Electron affinity and minimum direct gap across films that contain oxygen

The electron affinity and minimum direct gap below are computed values. We got them with optB88-vdW in CP2K 2026.2, for 7 films that contain oxygen. We didn't relax the structures in this step. They'd been relaxed with r2SCAN before.

| crystal | crystal structure | film | electron affinity (eV) | minimum direct gap (eV) |
|---|---|---|---|---|
| SrBi2O6(11-20) | P-31m | 8.4 Å | 6.466 | 0.73 |
| NaReO4(001) | I4_1/a | 8.7 Å | 4.793 | 3.58 |
| NaSbO3(11-20) | R-3 | 5.3 Å | 4.647 | 2.35 |
| HfO2(001) | Pbca | 5.1 Å | 4.425 | 3.30 |
| GaCuO2(11-20) | R-3m | 5.9 Å | 4.420 | 0.61 |
| HfTiO4(100) | I-4m2 | 7.8 Å | 4.137 | 3.29 |
| Cs2O(11-20) | R-3m | 8.2 Å | 1.709 | 0.77 |

Which crystal has the largest electron affinity? That's SrBi2O6(11-20), at 6.466 eV. The smallest belongs to Cs2O(11-20), at 1.709 eV. The minimum direct gap doesn't tell you much about the electron affinity here. They aren't related in any clear way.